### Summary: maximum gap near the Fermi level, maximum shift of a host atom and outward shift of the neighbours of point defects in crystals that contain oxygen

Using VASP with PBEsol, I calculated the maximum gap near the Fermi level, maximum shift of a host atom and outward shift of the neighbours of 11 point defects in crystals that contain oxygen, and these are the values.

| crystal | crystal structure | defect | max. gap near the Fermi level (eV) | max. shift of a host atom (Å) | mean outward shift of neighbours (Å) |
|---|---|---|---|---|---|
| Mg2ZnO3 | P-3m1 | Mg-on-Zn antisite, cell of 24 atoms | 3.255 | 0.0 | -0.02 |
| GeO2 | P4_2/mnm | O vacancy, −0.5% biaxial strain in the (001) plane, cell of 23 atoms | 1.338 | 0.1 | -0.06 |
| SrTiO3 | R3m | Ti vacancy, cell of 34 atoms | 2.357 | 0.2 | 0.11 |
| WO3 | P4/mmm | W vacancy, −0.5% biaxial strain in the (001) plane, cell of 31 atoms | 0.410 | 0.2 | -0.06 |
| Li8TiO6 | P6_3cm | O vacancy (next to 4 Li and 1 Ti), cell of 29 atoms | 1.954 | 0.1 | 0.08 |
| Al2Ga2GeO8 | C2/m | O vacancy (next to 1 Ga and 2 Ge), cell of 25 atoms | 2.537 | 0.3 | -0.11 |
| NaLiTaNbO6 | R3 | Li-on-Na antisite, cell of 40 atoms | 3.196 | 0.1 | -0.08 |
| Al3InO6 | Cm | Al vacancy (site 1 of 3), cell of 29 atoms | 2.752 | 0.3 | 0.21 |
| Zr2HfTiO8 | Immm | O vacancy (next to 1 Hf and 2 Zr), cell of 35 atoms | 2.291 | 0.1 | 0.00 |
| Si3GeO8 | Pmmm | O vacancy (site 2 of 4), cell of 35 atoms | 2.759 | 0.1 | -0.03 |
| MgZnO2 | R-3m | Zn-on-Mg antisite, +2.4% biaxial strain in the (0001) plane, cell of 28 atoms | 1.972 | 0.0 | 0.02 |

At the top of the range in maximum gap near the Fermi level is the Mg-on-Zn antisite in Mg2ZnO3 with 3.255 eV, at the bottom the W vacancy in WO3 with 0.410 eV. I find no clear link between the maximum shift of a host atom and the maximum gap near the Fermi level in this set.